# Sheets that contain sulfur: calculated band gap and mean nearest-neighbour distance

For 12 sheets that contain sulfur I computed the band gap and mean nearest-neighbour distance with r2SCAN+D3(BJ). The calculations were carried out in VASP 6.6.1, and the table summarizes the results.

| crystal | form | band gap (eV) | mean nearest-neighbour distance (Å) |
|---|---|---|---|
| BiSbTe2S | single layer | 1.38 | 2.92 |
| Sb4Te2Se3S | 2 layers | 0.41 | 2.84 |
| HfSnTe2S2 | 2 layers | 0.00 | 2.66 |
| Sn2SeS3 | 3 layers | 1.24 | 2.59 |
| In2S3 | 2 layers | 1.27 | 2.57 |
| PtSn2Se5S | single layer | 1.78 | 2.50 |
| W3TeSe2S3 | single layer | 1.74 | 2.47 |
| NbS2 | 2 layers | 0.00 | 2.47 |
| WMo3Se4S4 | 2 layers | 0.92 | 2.44 |
| GaInS2 | parallel, S over a hollow | 1.88 | 2.43 |
| Pt4SeS7 | 2 layers | 1.09 | 2.39 |
| VMoS4 | 2 layers | 0.00 | 2.35 |

In this table I find no clear relation between the band gap and the mean nearest-neighbour distance.